Using r2SCAN+rVV10 in VASP 6.6.1, the band gaps were calculated for 11 crystals that contain oxygen, and these values make up the table below. All calculations were done on structures that had previously been relaxed with PBE. The column for mean atomic mass follows from the formula alone and is therefore not a calculated result.

\begin{tabular}{lrr}
\hline
crystal & band gap (eV) & mean atomic mass (u) \\
\hline
LaTaO4 (Cmc2\_1) & 3.85 & 64 \\
SrHfO3 (I4/mcm) & 4.58 & 63 \\
W2SiGeO8 (Pmmm) & 0.00 & 50 \\
SrTi2PbO6 (P4/mmm) & 2.21 & 49 \\
GeSnS2O2 (Cmmm) & 0.00 & 48 \\
La2TiFeO6 (P4/mmm) & 0.00 & 48 \\
Cu2O (Pn-3m) & 0.66 & 48 \\
GeSn3O8 (Cmmm) & 1.15 & 46 \\
Na2TaNbO6 (R3) & 3.12 & 42 \\
ZnSiO3 (R-3) & 4.24 & 28 \\
ZnBe5O6 (Cm) & 4.64 & 17 \\
\hline
\end{tabular}

Taking only the 3 crystals that contain germanium, the mean band gap is 0.38 eV, while for the remaining crystals it is 2.91 eV. There is no clear link between the mean atomic mass and the band gap in the data collected here. It should be kept in mind that calculations of this kind do not show whether all of these crystals can actually be made, and some of them exist only on paper.